Computed maximum atomic spin moment and maximum shift of a host atom of point defects in crystals that contain nitrogen

The table that follows gives calculated values of maximum atomic spin moment and maximum shift of a host atom for 9 point defects in crystals that contain nitrogen. All calculations were run in GPAW with PBEsol.

```
crystal   crystal structure                                                                             defect  max. spin moment of an atom (μB)  max. shift of a host atom (Å)
Ge3N4                 I-43d                                                        N vacancy, cell of 27 atoms                             0.068                          0.142
Al2B3N5                  C2                                          N vacancy (site 2 of 3), cell of 29 atoms                             0.073                          0.240
Si3N4                  P31c                                          N vacancy (site 2 of 4), cell of 27 atoms                             0.108                          0.086
AlBN2                  P3m1  B vacancy (site 2 of 2), −2% biaxial strain in the (0001) plane, cell of 31 atoms                             0.133                          0.282
Al3InN4               P-43m                                                       Al vacancy, cell of 31 atoms                             0.214                          0.317
InN             zinc blende                                                       In vacancy, cell of 31 atoms                             0.225                          0.230
Ge3Sn3N8               R-3m                                                       Sn vacancy, cell of 27 atoms                             0.227                          0.149
Si3Ge3N8                 C2                                         Si vacancy (site 1 of 2), cell of 27 atoms                             0.241                          0.214
SiGe5N8                  Pm                                         Ge vacancy (site 1 of 5), cell of 27 atoms                             0.370                          0.232
```

Within this set, the Ge vacancy in SiGe5N8 shows the largest maximum atomic spin moment and the N vacancy in Ge3N4 the smallest. The maximum shift of a host atom gives little indication of the maximum atomic spin moment here. Despite an almost equal maximum shift of a host atom, 0.230 Å for the In vacancy in InN and 0.232 Å for the Ge vacancy in SiGe5N8, the two crystals show a distinctly different maximum atomic spin moment: 0.225 μB and 0.370 μB, respectively.